Calculations with PBE in Quantum ESPRESSO 7.5 gave maximum shift of a host atom, defect formation energy and outward shift of the neighbours for 9 gallium vacancies in crystals that contain phosphorus. The results are listed below.

\begin{tabular}{lrrrrr}
\hline
crystal & crystal structure & defect & max. shift of a host atom (Å) & defect formation energy (eV) & mean outward shift of neighbours (Å) \\
\hline
GaInP2 & P-4m2 & Ga vacancy, cell of 31 atoms & 0.163 & 4.32 & -0.12 \\
Ga3PO7 & R3m & Ga vacancy, cell of 32 atoms & 0.246 & 9.52 & 0.06 \\
Ga3SbAsP & P3m1 & Ga vacancy (next to 3 As and 1 Sb), cell of 23 atoms & 0.432 & 2.32 & -0.28 \\
Al2GaAs2P & P3m1 & Ga vacancy, cell of 23 atoms & 0.171 & 3.33 & -0.15 \\
GaInAsP & R3m & Ga vacancy, cell of 27 atoms & 0.285 & 3.63 & -0.21 \\
Ga2AsP & R3m & Ga vacancy (next to 1 As and 3 P), cell of 27 atoms & 0.271 & 3.97 & -0.14 \\
Al2Ga3P5 & R3m & Ga vacancy (site 1 of 3), cell of 29 atoms & 0.166 & 4.33 & -0.15 \\
AlGa2As2P & I-4m2 & Ga vacancy, +2\% biaxial strain in the (001) plane, cell of 29 atoms & 0.163 & 3.91 & -0.09 \\
Al2Ga4PN5 & P3m1 & Ga vacancy (site 3 of 4), cell of 35 atoms & 0.467 & -0.69 & -0.29 \\
\hline
\end{tabular}

Crystals with a larger outward shift of the neighbours mostly have a higher defect formation energy as well. Compare the Ga vacancy in AlGa2As2P and the Ga vacancy in Al2Ga3P5. For the Ga vacancy in AlGa2As2P, the outward shift of the neighbours is -0.09 Å, for the Ga vacancy in Al2Ga3P5 it is -0.15 Å. So the outward shift of the neighbours of the Ga vacancy in AlGa2As2P is larger. But the defect formation energy of the Ga vacancy in AlGa2As2P, 3.91 eV, is lower than that of the Ga vacancy in Al2Ga3P5, 4.33 eV.